Calculated formation energy, mean nearest-neighbour distance and band gap of crystals that contain bromine

For 16 crystals that contain bromine we compute the formation energy, mean nearest-neighbour distance and band gap with PBE in Quantum ESPRESSO. The table gives the values. The mean atomic mass does not come from the calculations. It follows from the formula.

```
crystal              mean atomic mass (u)  formation energy (eV/atom)  mean nearest-neighbour distance (Å)  band gap (eV)
Li5Br4Cl (I4/mmm)                      39                       −1.66                                 2.64            5.1
Na4BrF3 (Pm-3m)                        29                       −2.25                                 2.61            4.9
Y4Br3ClO4 (I4mm)                       58                       −3.01                                 2.54            4.7
Cs2BrCl (P4mm)                         95                       −1.91                                 3.70            4.4
SrCaBr3Cl (R3m)                        67                       −2.22                                 3.04            4.3
CsTlPb2Br6 (Pmn2_1)                   123                       −1.21                                 3.12            2.8
KAu2Br3 (Cmcm)                        112                       −0.65                                 2.67            2.4
Cd3BrCl3F2 (Fmm2)                      62                       −1.36                                 2.38            2.3
NaAgBrCl (R3m)                         62                       −1.08                                 2.85            2.2
BaNa4S2Br2 (P4/mmm)                    50                       −1.43                                 2.85            2.2
KGe2Br5 (I4/mcm)                       73                       −0.96                                 2.71            2.1
PdPBr (P2_12_12_1)                     72                       −0.18                                 2.33            0.1
NaSr2CBr (P4mm)                        58                       −0.23                                 2.73            0.0
MgHgAsBr (P3m1)                        95                       −0.46                                 2.59            0.0
MnPBr (Pca2_1)                         55                       −0.14                                 2.35            0.0
Ta4CBr (P4mm)                         136                       −0.04                                 2.51            0.0
```

In most cases a larger band gap comes with a lower formation energy. KAu2Br3 departs from this tendency. Its band gap is larger than that of BaNa4S2Br2 (2.4 eV against 2.2 eV), but its formation energy is higher (−0.65 eV/atom against −1.43 eV/atom).

The largest value of the formation energy belongs to Ta4CBr (−0.04 eV/atom) and the smallest to Y4Br3ClO4 (−3.01 eV/atom). Averaging over the 6 crystals that contain chlorine, we obtain a formation energy of −1.87 eV/atom. The remaining crystals average −0.76 eV/atom. Band gaps from PBE usually come out smaller than measured ones. Calculations of this kind leave open whether each crystal can actually be made, and some of the crystals exist only on paper.